### Table of volume per atom and formation energy for crystals that contain rhodium

For 10 crystals that contain rhodium, the volume per atom and formation energy were calculated with PBE+U. The program used was VASP. The table below shows the results.

| crystal | volume per atom (Å³) | formation energy (eV/atom) |
|---|---|---|
| Ba3GdRhO6 (R-3c) | 16.6 | -2.86 |
| CoRh3O6 (Amm2) | 11.2 | -1.20 |
| EuRh6Ge4 (P-6m2) | 16.1 | -0.65 |
| Gd4Rh4Si3 (C2/c) | 19.4 | -0.96 |
| EuAl4Rh (Pmma) | 19.3 | -0.59 |
| NaMn2Rh3O8 (R3m) | 11.9 | -1.56 |
| Co2RhO4 (Cm) | 10.9 | -1.16 |
| Gd3Zn8Rh3 (Immm) | 18.2 | -0.46 |
| Eu2In6RhPb2 (P4/mmm) | 26.7 | -0.36 |
| GdRh6Si4 (P-6m2) | 14.7 | -0.98 |

In general, the volume per atom is larger where the formation energy is higher, although there are exceptions. The tendency does not hold for Co2RhO4 and Ba3GdRhO6. For Co2RhO4, the formation energy is -1.16 eV/atom and the volume per atom is 10.9 Å³. For Ba3GdRhO6, they are -2.86 eV/atom and 16.6 Å³. So Co2RhO4 has the higher formation energy but the smaller volume per atom. The 4 crystals that contain oxygen have a mean volume per atom of 12.7 Å³. The mean for the other crystals is 19.1 Å³.